Below are 8 crystals that contain cobalt. Their maximum atomic spin moments come from calculations with WC in SIESTA. The crystal structures were relaxed with PBEsol before these calculations. The mean atomic mass follows from the formula alone. It is not a result of the calculations.

```
crystal,max. spin moment of an atom (μB),mean atomic mass (u)
MnAl4Co2Ni (P4/mmm),1.404,42.43
CoCu (P4/mmm),1.621,61.24
NbCoCu (Imma),0.019,71.80
MnCoSb (I-4m2),3.488,78.54
CoNi2Pd4Pt (R3m),1.963,99.63
Co3Ag (P-6m2),1.622,71.17
CoAg (R-3m),1.718,83.40
CoRh (WC type),1.837,80.92
```

In the table, the maximum atomic spin moment ranges from 0.019 μB for NbCoCu to 3.488 μB for MnCoSb. So MnCoSb has the largest maximum atomic spin moment and NbCoCu the smallest maximum atomic spin moment. The maximum atomic spin moment and the mean atomic mass tend to rise together. A crystal with a larger maximum atomic spin moment usually has a higher mean atomic mass too. Compare CoCu with NbCoCu. The maximum atomic spin moment is larger for CoCu (1.621 μB) than for NbCoCu (0.019 μB). But the mean atomic mass of CoCu (61.24 u) is lower than that of NbCoCu (71.80 u).